Using VASP at the PBEsol level, we obtain the outward shift of the neighbours, density of states near the Fermi level and maximum shift of a host atom for 7 point defects in crystals that contain ruthenium. The table below summarizes them.

| crystal | crystal structure | defect | mean outward shift of neighbours (Å) | DOS within 0.4 eV of the Fermi level (states/eV per atom) | max. shift of a host atom (Å) |
|---|---|---|---|---|---|
| RuRe | R-3m | Ru-on-Re antisite, cell of 32 atoms | −0.006 | 0.96 | 0.0 |
| PtRu3 | Cu3Au type | Pt-on-Ru antisite, cell of 32 atoms | 0.025 | 1.03 | 0.0 |
| Al2NiRu | P4/mmm | Ni vacancy, −3% biaxial strain in the (001) plane, cell of 31 atoms | −0.040 | 0.41 | 0.1 |
| GaRu3 | P6_3/mmc | Ru-on-Ga antisite, cell of 24 atoms | −0.017 | 1.22 | 0.1 |
| TaRuWMo | F-43m | Ru-on-Mo antisite, cell of 32 atoms | 0.050 | 0.78 | 0.1 |
| YRu2Si2 | I4/mmm | Ru vacancy, cell of 24 atoms | −0.135 | 0.56 | 0.1 |
| IrRuO4 | P-42_1m | Ir vacancy, cell of 23 atoms | 0.152 | 0.56 | 0.2 |

The outward shift of the neighbours spans a range from −0.135 Å for the Ru vacancy in YRu2Si2 to 0.152 Å for the Ir vacancy in IrRuO4. The data reveal no systematic link between the outward shift of the neighbours and the density of states near the Fermi level.